For 7 films with (110) faces, the electron affinity, ionisation energy, surface energy and mean nearest-neighbour distance were calculated with PBEsol in VASP 6.6.1 and are given in the table.

| crystal | crystal structure | film | electron affinity (eV) | ionisation energy (eV) | surface energy (J/m²) | mean nearest-neighbour distance (Å) |
|---|---|---|---|---|---|---|
| Y2Si2O7(110) | C2/m | 10.7 Å | 2.086 | 6.358 | 1.041 | 1.739 |
| ScAl2InN4(110) | Imma | 10.8 Å | 2.888 | 4.366 | 1.090 | 2.080 |
| Sc2Si2O7(110) | C2/m | 10.1 Å | 3.025 | 7.243 | 0.950 | 1.712 |
| Si2N2O(110) | Cmc2_1 | 4.7 Å | 3.446 | 6.829 | 1.906 | 1.638 |
| SnSe(110) | rock salt | 4.2 Å | 3.665 | 4.783 | 0.241 | 2.746 |
| GaN(110) | zinc blende | 11.1 Å | 4.249 | 5.809 | 1.951 | 1.911 |
| InSb(110) | zinc blende | 6.9 Å | 4.479 | 4.604 | 0.467 | 2.824 |

Among these crystals, the mean nearest-neighbour distance is largest for InSb(110) (2.824 Å) and smallest for Si2N2O(110) (1.638 Å). As a tendency, the ionisation energy and the mean nearest-neighbour distance move in opposite directions. An exception appears when Sc2Si2O7(110) is compared with Si2N2O(110). With an ionisation energy of 7.243 eV against 6.829 eV, Sc2Si2O7(110) has the higher ionisation energy, while its mean nearest-neighbour distance (1.712 Å) is larger than that of Si2N2O(110) (1.638 Å).